A table of shear modulus and lattice parameter a for crystals of the Cu3Au type

Here we look at 9 crystals of the Cu3Au type. For each one, the table gives the shear modulus and lattice parameter a, calculated with SevenNet-0 using SevenNet.

\begin{tabular}{lrr}
\hline
crystal & shear modulus (GPa) & a (Å) \\
\hline
FeCo3 & 47 & 3.55 \\
NiCu3 & 42 & 3.59 \\
Co3Pd & 56 & 3.64 \\
GaFe3 & 59 & 3.66 \\
VZn3 & 39 & 3.83 \\
Li3Cu & 7 & 3.93 \\
NiAg3 & 23 & 4.02 \\
NiAu3 & 14 & 4.03 \\
YAl3 & 31 & 4.26 \\
\hline
\end{tabular}

In this table, a higher shear modulus mostly comes with a smaller lattice parameter a. We should read this as a tendency, since not every pair of crystals follows it. One exception is given by YAl3 and Li3Cu, with values of shear modulus of 31 GPa and 7 GPa and values of lattice parameter a of 4.26 Å and 3.93 Å. Here the crystal with the higher shear modulus, YAl3, has the larger lattice parameter a.

A simple series shows a clear trend. In NiCu3 42 GPa, NiAg3 23 GPa, NiAu3 14 GPa, one element is replaced by the next one down its group, and each replacement lowers the shear modulus. The shear modulus spans a range from 7 GPa for Li3Cu up to 59 GPa for GaFe3. These are the lowest and highest values in the table.